Debye temperature, maximum zone-centre phonon frequency without LO shift and shear modulus for a set of crystals of space group Cmmm that contain nickel

The Debye temperature, maximum zone-centre phonon frequency without LO shift and shear modulus of 8 crystals of space group Cmmm that contain nickel were calculated with UPET at the PET-OMat-S level and are collected in the table.

\begin{tabular}{lrrr}
\hline
crystal & elastic Debye temperature (K) & max. phonon at Γ, no LO shift (cm⁻¹) & shear modulus (GPa) \\
\hline
In3Ni2Au & 242.48 & 211.0 & 35.8 \\
In3Ni2Ag & 256.02 & 214.5 & 34.6 \\
In3Ni2Cu & 282.97 & 232.0 & 40.1 \\
NiCu2Pt & 317.14 & 260.0 & 60.9 \\
Al4NiPt2Ru & 355.39 & 389.9 & 64.5 \\
CoNiCu2 & 391.76 & 282.8 & 62.3 \\
CoNi2RuSi8 & 410.01 & 393.2 & 43.3 \\
Cr5Ni & 486.42 & 302.3 & 84.0 \\
\hline
\end{tabular}

Of these crystals, Cr5Ni has the highest shear modulus, at 84.0 GPa, whilst In3Ni2Ag has the lowest shear modulus, at 34.6 GPa. On the whole, the Debye temperature is higher where the shear modulus is higher. Compare Al4NiPt2Ru and CoNi2RuSi8: 64.5 GPa against 43.3 GPa for the shear modulus, but 355.39 K against 410.01 K for the Debye temperature, so the Debye temperature of Al4NiPt2Ru is lower despite its higher shear modulus. Down the group the shear modulus goes up and down: In3Ni2Cu 40.1 GPa, In3Ni2Ag 34.6 GPa, In3Ni2Au 35.8 GPa.